# Films that contain lead compared by ionisation energy and mean nearest-neighbour distance

For 13 films that contain lead, ionisation energy and mean nearest-neighbour distance were calculated with PBEsol, using VASP. The results are collected below.

| crystal | crystal structure | film | ionisation energy (eV) | mean nearest-neighbour distance (Å) |
|---|---|---|---|---|
| BaSn2PbS4(010) | C2/m | 10.5 Å | 3.89 | 2.6921 |
| Sn2Pb3Se4S(11-20) | R3m | 4.2 Å | 4.67 | 2.7319 |
| CaPbTe2(11-20) | R-3m | 9.0 Å | 4.72 | 3.0482 |
| Pb4Te2SeS(010) | C2/m | 4.4 Å | 4.76 | 2.8249 |
| Pb5Te4Se(11-20) | R-3m | 9.0 Å | 4.76 | 2.9883 |
| PbSe(110) | rock salt | 4.3 Å | 4.80 | 2.8163 |
| Pb5Se2S3(11-20) | R-3m | 4.2 Å | 4.82 | 2.7323 |
| Cd2Pb3Te2S3(11-20) | R3m | 8.4 Å | 4.85 | 2.6919 |
| CdPbS2(100) | Pmn2_1 | 5.8 Å | 5.01 | 2.5216 |
| CdPbTeS(11-20) | R3m | 6.3 Å | 5.02 | 2.6612 |
| Li2GePbS4(100) | I-42m | 9.7 Å | 6.17 | 2.3613 |
| PbSO3(010) | P2_1/m | 5.3 Å | 6.23 | 1.7054 |
| PbF2(111) | fluorite | 13.6 Å | 6.55 | 2.4671 |

No crystal in the table exceeds the mean nearest-neighbour distance of CaPbTe2(11-20), 3.0482 Å, and none falls below that of PbSO3(010), 1.7054 Å. Crystals with higher ionisation energies mostly have smaller mean nearest-neighbour distances. Pb4Te2SeS(010) and BaSn2PbS4(010) go against this. Pb4Te2SeS(010) has the higher ionisation energy (4.76 eV against 3.89 eV), yet its mean nearest-neighbour distance, 2.8249 Å, is larger than that of BaSn2PbS4(010), 2.6921 Å. With ionisation energies of 6.17 eV and 6.23 eV, Li2GePbS4(100) and PbSO3(010) are close in ionisation energy. Their mean nearest-neighbour distances, 2.3613 Å and 1.7054 Å, differ clearly.